Table: density of states near the Fermi level, volume per atom and density for crystals that contain carbon

I calculated the density of states near the Fermi level, volume per atom and density of 9 crystals that contain carbon with r2SCAN in VASP. The results are in the table.

| crystal | structure | DOS within 0.2 eV of the Fermi level (states/eV per atom) | volume per atom (Å³) | density (g/cm³) |
|---|---|---|---|---|
| VBC | P-6m2 | 0.526 | 7.75 | 5.27 |
| WCO | C2/m | 0.347 | 9.47 | 12.38 |
| Hf2MoCN2 | P-3m1 | 0.367 | 11.32 | 12.05 |
| Ta3CN2 | Amm2 | 0.209 | 11.67 | 13.82 |
| Zr3TiC4 | Pm-3m | 0.113 | 12.44 | 6.17 |
| WC | zinc blende | 0.501 | 12.81 | 12.70 |
| SiGe4C3 | P3m1 | 0.177 | 15.49 | 4.75 |
| Si4C | I-4m2 | 0.063 | 15.74 | 2.62 |
| Ge3Sn2C | P3m1 | 0.094 | 22.47 | 5.76 |

- There is a tendency for the density of states near the Fermi level to be lower in crystals whose volume per atom is larger.
- An exception is WC: its volume per atom is larger than that of WCO (12.81 Å³ against 9.47 Å³), yet its density of states near the Fermi level is higher (0.501 states/eV per atom against 0.347 states/eV per atom).
- Of the crystals in the table, Ge3Sn2C has the largest volume per atom, 22.47 Å³, and VBC the smallest volume per atom, 7.75 Å³.